# Density of states near the Fermi level, mean nearest-neighbour distance and maximum zone-centre phonon frequency without LO shift across a set of crystals that contain tellurium

The following table summarises calculated density of states near the Fermi level, mean nearest-neighbour distance and maximum zone-centre phonon frequency without LO shift for 7 crystals that contain tellurium, obtained with r2SCAN+rVV10 in VASP.

| crystal | structure | DOS within 0.2 eV of the Fermi level (states/eV per atom) | mean nearest-neighbour distance (Å) | max. phonon at Γ, no LO shift (cm⁻¹) |
|---|---|---|---|---|
| NiTe2 | CdI2 type | 0.511 | 2.5772 | 224.72 |
| PtMoTe4 | P-6m2 | 0.439 | 2.7218 | 272.56 |
| PtTe2 | CdI2 type | 0.388 | 2.7046 | 169.06 |
| PtTeSe | P3m1 | 0.287 | 2.6082 | 193.98 |
| Pt2TeSe2S | P3m1 | 0.241 | 2.5251 | 307.03 |
| TiMoTe4 | P-6m2 | 0.231 | 2.7541 | 295.65 |
| HfSiTe | P4/nmm | 0.215 | 2.7572 | 330.51 |

Of the crystals listed, NiTe2 has the highest density of states near the Fermi level (0.511 states/eV per atom), while the lowest density of states near the Fermi level belongs to HfSiTe (0.215 states/eV per atom). Sorting the crystals by maximum zone-centre phonon frequency without LO shift reveals a general tendency for the density of states near the Fermi level to be lower where the maximum zone-centre phonon frequency without LO shift is higher.

A counterexample is provided by NiTe2, whose maximum zone-centre phonon frequency without LO shift of 224.72 cm⁻¹ is higher than the 169.06 cm⁻¹ of PtTe2, while its density of states near the Fermi level of 0.511 states/eV per atom is higher than that of PtTe2, which is 0.388 states/eV per atom. Another such case concerns PtMoTe4 and PtTeSe. Of the two, PtMoTe4 has the higher maximum zone-centre phonon frequency without LO shift, 272.56 cm⁻¹ as opposed to 193.98 cm⁻¹. Even so, its density of states near the Fermi level is higher, with 0.439 states/eV per atom for PtMoTe4 and 0.287 states/eV per atom for PtTeSe.